**Films with (0001) faces compared by electron affinity and surface energy**

Here we look at 6 films with (0001) faces. For each one, the electron affinity and surface energy were computed with PBE+D3(BJ), using CP2K 2026.2, and the results are collected in the table.

| crystal | crystal structure | film | electron affinity (eV) | surface energy (J/m²) |
|---|---|---|---|---|
| GeO2(0001) | P3_221 | 9.5 Å | 4.97 | 0.980 |
| SnO2(0001) | P3_121 | 10.4 Å | 5.68 | 0.960 |
| Si3N4(0001) | P6_3/m | 7.3 Å | 4.05 | 3.092 |
| SiO2(0001) | P3_221 | 9.1 Å | 4.65 | 2.408 |
| Te(0001) | P3_121 | 11.9 Å | 5.03 | 0.467 |
| In2O3(0001) | R-3c | 9.8 Å | 5.22 | 1.343 |

Scanning the electron affinity column, you will find the largest value for SnO2(0001), at 5.68 eV, and the smallest for Si3N4(0001), at 4.05 eV. Sort the rows by surface energy and the electron affinity mostly drops as you go, so a higher surface energy usually means a smaller electron affinity. The trend breaks for SnO2(0001) and Te(0001): SnO2(0001) has a higher surface energy (0.960 J/m², against 0.467 J/m² for Te(0001)), but the electron affinity of SnO2(0001) is larger, at 5.68 eV against 5.03 eV.